Density of states near the Fermi level and work function across a set of films with (11-20) faces

CP2K was used with LDA to calculate density of states near the Fermi level and work function. The calculations cover 13 films with (11-20) faces. The table below gives the results. The crystal structures were relaxed beforehand with PBE.

| crystal | crystal structure | film | DOS within 0.2 eV of the Fermi level (states/eV per atom) | work function (eV) |
|---|---|---|---|---|
| Zr4C3N(11-20) | R-3m | 8.3 Å | 0.303 | 3.7 |
| Sc2Al(11-20) | P6_3/mmc | 9.8 Å | 1.268 | 3.9 |
| FeNi(11-20) | R-3m | 5.0 Å | 1.118 | 4.2 |
| CaSi2(11-20) | CdI2 type | 5.8 Å | 0.506 | 4.2 |
| ZrTiGe2(11-20) | P-6m2 | 4.0 Å | 1.082 | 4.3 |
| AlNi(11-20) | R-3m | 8.2 Å | 0.590 | 4.4 |
| In3NiAg(11-20) | P3m1 | 4.6 Å | 0.588 | 4.4 |
| MnCrTe2(11-20) | P-3m1 | 8.4 Å | 0.581 | 4.4 |
| Si5Pb3(11-20) | R3m | 6.4 Å | 0.192 | 4.5 |
| Sb(11-20) | R-3m | 4.4 Å | 0.302 | 4.6 |
| MnNiGe(11-20) | P6_3/mmc | 8.2 Å | 0.801 | 4.6 |
| Co3Ge2(11-20) | P-6m2 | 3.9 Å | 1.322 | 4.7 |
| VMoN2(11-20) | P-6m2 | 7.1 Å | 0.579 | 4.8 |

Knowing the density of states near the Fermi level of a crystal in this table says little about its work function. Compare Zr4C3N(11-20) with Sb(11-20). Their density of states near the Fermi level values, 0.303 states/eV per atom and 0.302 states/eV per atom, are nearly the same. Their work function values, 3.7 eV and 4.6 eV, are clearly different.